## Table of defect formation energy and maximum shift of a host atom for silicon vacancies

Below are defect formation energy and maximum shift of a host atom for 8 silicon vacancies. They come from calculations with PBE, carried out in GPAW 26.7.0.

```
crystal   crystal structure                                                                             defect  defect formation energy (eV)  max. shift of a host atom (Å)
Si10GeSn                 Cm                                        Si vacancy (site 7 of 10), cell of 23 atoms                           1.7                          2.355
SiGe2                  P3m1                                         Si vacancy (site 2 of 4), cell of 35 atoms                           2.2                          0.450
SiPbC2                P-4m2                                                       Si vacancy, cell of 31 atoms                           7.0                          0.430
SiGe                     Pm                                         Si vacancy (site 2 of 4), cell of 31 atoms                           2.5                          0.388
Si3Ge5                P-42m  Si vacancy (site 1 of 2), −1% biaxial strain in the (001) plane, cell of 31 atoms                           2.5                          0.364
SiGe5                  Imm2                                                       Si vacancy, cell of 29 atoms                           2.5                          0.311
SiC                    P3m1                                         Si vacancy (site 2 of 5), cell of 39 atoms                           6.7                          0.311
Si3Ge3N8                 Pm                                         Si vacancy (site 1 of 3), cell of 27 atoms                          11.1                          0.241
```

Broadly, a larger maximum shift of a host atom comes with a lower defect formation energy in this table, although the pattern is not strict. The tendency does not hold for the Si vacancy in SiPbC2 and the Si vacancy in SiGe5. Although the Si vacancy in SiPbC2 has the larger maximum shift of a host atom, 0.430 Å compared with 0.311 Å, its defect formation energy of 7.0 eV is higher than the 2.5 eV of the Si vacancy in SiGe5.

For the defect energies, the defects are neutral and the pure elements serve as the source and sink of atoms.